## Results for crystals that contain vanadium: volume per atom, bulk modulus and Young's modulus

The table below lists the volume per atom, bulk modulus and Young's modulus of 18 crystals that contain vanadium, all calculated with PET-OMat-S in UPET 0.3.1.

```
crystal,structure,volume per atom (Å³),bulk modulus (GPa),Young's modulus (GPa)
Ta2Nb3V2C7,R3m,10.71,289.34,443.21
HfTi2VN4,P2/m,10.01,259.38,369.25
VMo3,Fm-3m,15.15,236.69,245.08
TiNbV2N4,P3m1,11.21,236.18,198.09
VCo2WSi2,Pmc2_1,12.34,231.88,317.36
VWO5,Pmma,11.72,215.83,272.28
TiVCr4C4,C2/m,9.83,203.51,140.35
ZrV2W3Si3,Amm2,15.16,203.31,249.76
TaVCo2,P4/mmm,13.07,190.09,179.58
RbLaV2O6,Fm-3m,12.10,167.64,199.15
TaNbV2O8,C222,12.85,167.20,148.64
Hf2Ti2VSi3,Pm,16.53,139.45,166.42
VCo2MoSb4,P-6m2,18.47,124.02,148.94
ScV2BrN2,P-6m2,13.28,116.74,216.33
LaEuVPO8,I-4m2,14.60,96.01,92.03
Sr2VSbO6,Pm,16.18,70.47,84.01
TaVTeSe7,P1,22.98,44.53,71.67
V2InTlO6,R3,25.41,8.84,10.93
```

On the whole, the bulk modulus and the volume per atom move in opposite directions: a higher bulk modulus tends to come with a smaller volume per atom. The trend breaks for VMo3 and RbLaV2O6. VMo3 has a bulk modulus of 236.69 GPa and RbLaV2O6 one of 167.64 GPa, yet the volume per atom is 15.15 Å³ for VMo3 and 12.10 Å³ for RbLaV2O6, so larger for VMo3. TiNbV2N4 and TiVCr4C4 also go against the trend: the bulk modulus of TiNbV2N4 is higher (236.18 GPa against 203.51 GPa), yet its volume per atom is larger (11.21 Å³ against 9.83 Å³). The volume per atom ranges from 9.83 Å³ for TiVCr4C4 up to 25.41 Å³ for V2InTlO6.